Results for crystals of four elements: maximum atomic spin moment and density of states near the Fermi level

I have now computed maximum atomic spin moment and density of states near the Fermi level for 7 crystals of four elements with WC, running FLEUR MaX-R8.1, and the results are collected in the following table. For the structures I used geometries previously relaxed with LDA. Some of these crystals exist only on paper, and calculations of this kind cannot show whether each of them can be made.

| crystal | max. spin moment of an atom (μB) | DOS within 0.2 eV of the Fermi level (states/eV per atom) |
|---|---|---|
| Cs2TlNiF6 (Fm-3m) | 0.972 | 0.22 |
| La2MnRuO6 (Fm-3m) | 2.417 | 0.27 |
| La2TiMnO6 (Fm-3m) | 1.215 | 0.29 |
| TaMnAlPt (F-43m) | 0.584 | 0.79 |
| Mn6ZnAgN2 (P4/mmm) | 2.779 | 0.80 |
| MnCoAgSn (F-43m) | 3.402 | 0.80 |
| TaMnAlRu (F-43m) | 0.759 | 0.85 |

MnCoAgSn comes out with the largest maximum atomic spin moment in the table, 3.402 μB, while the smallest maximum atomic spin moment, 0.584 μB, belongs to TaMnAlPt. I looked for a trend between maximum atomic spin moment and density of states near the Fermi level but found none that is clear in these data.